Computed ionisation energy, minimum direct gap and effective electron mass for a set of single layers

The table lists 6 single layers with their ionisation energy, minimum direct gap and effective electron mass, calculated with PBE in ABINIT 10.8.3.

```
crystal,ionisation energy (eV),minimum direct gap (eV),electron mass (mₑ)
BaGeO2,2.970,2.163,1.199
SrGeO2,3.298,2.482,1.168
GaN,5.299,2.502,0.235
GePbO2,4.585,2.851,0.749
GeSnO2,5.349,3.126,0.970
AlN,5.319,3.616,0.498
```

Minimum direct gap: maximum for AlN (3.616 eV), minimum for BaGeO2 (2.163 eV). Crystals with a higher ionisation energy mostly have a larger minimum direct gap as well. Against the tendency, the minimum direct gap of GaN is smaller than that of GePbO2 (2.502 eV against 2.851 eV), although GaN has the higher ionisation energy (5.299 eV against 4.585 eV). A clear difference in the minimum direct gap (2.502 eV against 3.126 eV) is found between GaN and GeSnO2, despite almost equal ionisation energies (5.299 eV against 5.349 eV).